All values of outward shift of the neighbours, density of states near the Fermi level and maximum shift of a host atom in the table refer to 10 point defects in crystals that contain germanium and were computed with VASP at the PBEsol level.

| crystal | crystal structure | defect | mean outward shift of neighbours (Å) | DOS within 0.4 eV of the Fermi level (states/eV per atom) | max. shift of a host atom (Å) |
|---|---|---|---|---|---|
| Si2GeC3 | Cm | Si vacancy (site 1 of 4), cell of 35 atoms | 0.1 | 0.226 | 0.21 |
| Ge2Sn5C3 | P3m1 | Sn vacancy (site 5 of 5), cell of 29 atoms | -0.1 | 0.196 | 2.30 |
| MnAlGe | P4/nmm | Al-on-Mn antisite, cell of 24 atoms | 0.0 | 0.517 | 0.16 |
| WMoSi3Ge | P4mm | Si vacancy (next to 1 Ge, 4 Mo, 4 Si and 1 W), cell of 23 atoms | 0.0 | 0.359 | 0.17 |
| Si4Ge3Sn2C3 | Pmm2 | C-on-Sn antisite, cell of 24 atoms | -0.6 | 0.108 | 0.56 |
| HfTiSi3Ge | Cm | Ti vacancy (site 2 of 2), cell of 23 atoms | -0.1 | 0.299 | 0.11 |
| Ti2SiGe | P-6m2 | Ge vacancy, cell of 35 atoms | -0.1 | 0.679 | 0.19 |
| Pt4SiGe | C2/m | Ge-on-Si antisite, cell of 24 atoms | 0.0 | 0.262 | 0.06 |
| La2ZnPtGe2 | P-6m2 | Ge vacancy (next to 3 Pt), cell of 23 atoms | 0.0 | 0.688 | 0.06 |
| Si3GeSnC3 | P3m1 | Si vacancy (next to 4 C), cell of 31 atoms | 0.2 | 0.168 | 0.27 |

The highest density of states near the Fermi level in the table is found for the Ge vacancy in La2ZnPtGe2, at 0.688 states/eV per atom, and the lowest for the C-on-Sn antisite in Si4Ge3Sn2C3, at 0.108 states/eV per atom. A lower density of states near the Fermi level is mostly found in crystals whose maximum shift of a host atom is larger.

This trend does not hold for every pair, however. Of the Ge vacancy in Ti2SiGe and the Ge-on-Si antisite in Pt4SiGe, the Ge vacancy in Ti2SiGe has the larger maximum shift of a host atom (0.19 Å against 0.06 Å), yet its density of states near the Fermi level (0.679 states/eV per atom) is higher than that of the Ge-on-Si antisite in Pt4SiGe (0.262 states/eV per atom). The 4 crystals that contain carbon have a mean density of states near the Fermi level of 0.175 states/eV per atom, while the remaining ones average 0.467 states/eV per atom.